Calculated Fermi velocities of crystals of three elements

Using SIESTA 5.4.2 at the vdW-DF-C09 level, we have calculated the Fermi velocities of 14 crystals of three elements. The results are collected in the table below. Structural relaxation was carried out beforehand at the PBEsol level. The mean atomic mass listed in the table is obtained from the composition alone and not from the calculations.

| crystal | mean Fermi velocity (×10⁵ m/s) | mean atomic mass (u) |
|---|---|---|
| ZrHfN2 (P4/mmm) | 10.7 | 74 |
| HfNbC2 (P4/mmm) | 7.1 | 74 |
| HfNi2Sb (Heusler) | 6.4 | 104 |
| Al2NiAg (R3m) | 5.6 | 55 |
| Al2CoPt (P4/mmm) | 5.4 | 77 |
| MnGaNi2 (I4/mmm) | 4.3 | 61 |
| Al2CoIr (P4/mmm) | 3.8 | 76 |
| ScNi2Sb (Heusler) | 3.6 | 71 |
| TaAl2Cu (I-4m2) | 3.6 | 75 |
| TaAl2Ir (I-4m2) | 3.5 | 107 |
| TaAl2Ni (I-4m2) | 3.3 | 73 |
| TaAl2Co (I-4m2) | 3.2 | 73 |
| HfMoN2 (P-6m2) | 2.9 | 76 |
| FeCoNi2 (F-43m) | 2.2 | 58 |

Across the table, the Fermi velocity spans from 2.2 ×10⁵ m/s in FeCoNi2 up to 10.7 ×10⁵ m/s in ZrHfN2. The data provide no clear evidence of a correlation between the Fermi velocity and the mean atomic mass. Averaged over the 4 crystals that contain hafnium, the Fermi velocity is 6.8 ×10⁵ m/s. For the other crystals the mean is 3.9 ×10⁵ m/s.